Calculated minimum direct gap, volume per atom and density for a set of crystals of space group C2/m

Here we give the minimum direct gap, volume per atom and density for 10 crystals of space group C2/m. These are calculated values, obtained with PBE in CP2K. The mean atomic mass is not a calculated result. It follows directly from the chemical formula.

| crystal | mean atomic mass (u) | minimum direct gap (eV) | volume per atom (Å³) | density (g/cm³) |
|---|---|---|---|---|
| Si | 28.09 | 0.563 | 21.19 | 2.201 |
| K2LaLuS4 | 65.04 | 2.414 | 27.32 | 3.953 |
| Rb2LaLuS4 | 76.63 | 2.383 | 28.88 | 4.406 |
| Mg4HfSiO8 | 30.84 | 3.395 | 11.12 | 4.606 |
| Cs2LaLuS4 | 88.49 | 2.340 | 30.61 | 4.800 |
| CsAuBr3 | 113.92 | 0.720 | 37.34 | 5.066 |
| ZrHf3S8 | 73.60 | 0.447 | 21.96 | 5.566 |
| GeSn3O8 | 46.40 | 0.216 | 12.10 | 6.368 |
| Ti3Bi4O12 | 61.66 | 2.449 | 13.42 | 7.627 |
| HfO2 | 70.16 | 5.281 | 14.47 | 8.054 |

The minimum direct gap and the volume per atom appear to vary independently here. For the other crystals the mean minimum direct gap is 1.584 eV, whereas the 3 crystals that contain hafnium average 3.041 eV.